**Crystals of space group Pmma: calculated Young's modulus and volume per atom**

The values in the table below are the Young's modulus and volume per atom of 15 crystals of space group Pmma, calculated with MACE-MPA-0 using MACE.

```
crystal     Young's modulus (GPa)  volume per atom (Å³)
AlMoN2                        376                 9.586
NbVN2                         359                 9.761
LaGeNO2                       262                11.965
Fe2NiCuPt4                    223                13.868
Mn2Fe3Co3                     188                11.550
PdIr3SiGe                     183                14.507
ZrTaNb2W2                     179                18.761
ZrAlFe4                       175                13.573
ZnCdGeO4                      141                12.236
ZrPtGe2                       127                17.731
In3Ru2Pb                       99                22.354
AlHgNO                         82                16.085
ThLaZn4                        73                22.103
InPd2Sb                        63                20.917
PdPt3SiGe                      57                15.261
```

In3Ru2Pb comes out with the largest volume per atom in the table (22.354 Å³), and AlMoN2 with the smallest volume per atom (9.586 Å³). The Young's modulus and the volume per atom broadly run against each other here, so that a higher Young's modulus usually comes with a smaller volume per atom. An example that does not follow the pattern is In3Ru2Pb, whose Young's modulus of 99 GPa exceeds the 57 GPa of PdPt3SiGe, while the volume per atom of In3Ru2Pb (22.354 Å³) is larger than that of PdPt3SiGe (15.261 Å³). I also found PdIr3SiGe and ZnCdGeO4 running the other way. The Young's modulus of PdIr3SiGe is higher than that of ZnCdGeO4, 183 GPa versus 141 GPa, and yet the volume per atom of PdIr3SiGe is larger, at 14.507 Å³ versus 12.236 Å³. The mean volume per atom is 11.849 Å³ for the 4 crystals that contain nitrogen and 16.624 Å³ for all the others.